### Poisson's ratio, Debye temperature, volume per atom and elastic constant C44, crystals of space group I-42m

8 crystals of space group I-42m. Columns: Poisson's ratio, Debye temperature, volume per atom and elastic constant C44. Values calculated with r2SCAN, run in VASP 6.6.1.

```
crystal     Poisson's ratio  elastic Debye temperature (K)  volume per atom (Å³)  C44 (GPa)
Si7Ge                  0.21                         599.93                 20.43      81.16
Al4AsP3                0.26                         515.79                 21.05      65.32
Si7Sn                  0.22                         529.93                 21.68      72.83
Ga2CdPbAs4             0.28                         252.45                 26.20      39.72
AlCd2AgSe4             0.36                         200.09                 26.70      23.45
NbCu3Te4               0.40                         163.48                 27.00      14.05
Cu2HgSiTe4             0.30                         212.35                 28.02      33.56
Cu2HgI4                0.31                         127.31                 33.39      10.74
```

Crystals with a higher Debye temperature mostly have a smaller volume per atom. Exception: Si7Sn has the higher Debye temperature (529.93 K vs 515.79 K for Al4AsP3), but its volume per atom is larger (21.68 Å³ vs 21.05 Å³). The largest volume per atom belongs to Cu2HgI4 (33.39 Å³) and the smallest to Si7Ge (20.43 Å³).